Below are density of states near the Fermi level and Fermi velocity for 7 crystals of two elements. The values were computed with r2SCAN-L, using VASP.

<table>
<tr><th>crystal</th><th>structure</th><th>DOS within 0.2 eV of the Fermi level (states/eV per atom)</th><th>mean Fermi velocity (×10⁵ m/s)</th></tr>
<tr><td>Ni3Sn</td><td>Fm-3m</td><td>0.71</td><td>4.6</td></tr>
<tr><td>AlRu</td><td>CsCl type</td><td>0.80</td><td>5.5</td></tr>
<tr><td>TiAl3</td><td>Cu3Au type</td><td>0.58</td><td>5.2</td></tr>
<tr><td>Ag3Sn</td><td>Imm2</td><td>0.29</td><td>10.0</td></tr>
<tr><td>NbPt</td><td>CsCl type</td><td>1.56</td><td>4.2</td></tr>
<tr><td>AuSi</td><td>NiAs type</td><td>0.39</td><td>8.7</td></tr>
<tr><td>PtRu</td><td>P4/mmm</td><td>1.47</td><td>4.5</td></tr>
</table>

The table shows a tendency toward a lower Fermi velocity in crystals with a higher density of states near the Fermi level. AlRu and Ni3Sn depart from this. The density of states near the Fermi level of AlRu is higher (0.80 states/eV per atom against 0.71 states/eV per atom), but its Fermi velocity is higher (5.5 ×10⁵ m/s against 4.6 ×10⁵ m/s).